For 6 crystals of space group P-6m2 that contain ruthenium, density and lattice parameter a were calculated with r2SCAN, using GPAW 26.7.0. The results are tabulated below. Mean atomic mass follows directly from composition and needs no calculation.

```
crystal,density (g/cm³),mean atomic mass (u),a (Å)
Al2Ru3,7.67,71,4.2224
Ru3Ge2,9.63,90,4.1334
Ru3Si2,8.14,72,4.0326
PtRu7,13.58,113,2.7164
HfRu5N6,7.89,64,3.2111
RhRu7,12.37,101,2.7071
```

The largest lattice parameter a in the table belongs to Al2Ru3 (4.2224 Å), the smallest to RhRu7 (2.7071 Å). A higher density generally goes with a smaller lattice parameter a, though not in every case. Ru3Ge2 and HfRu5N6 go against this tendency. Ru3Ge2 has the higher density (9.63 g/cm³ against 7.89 g/cm³), yet its lattice parameter a is larger: 4.1334 Å against 3.2111 Å.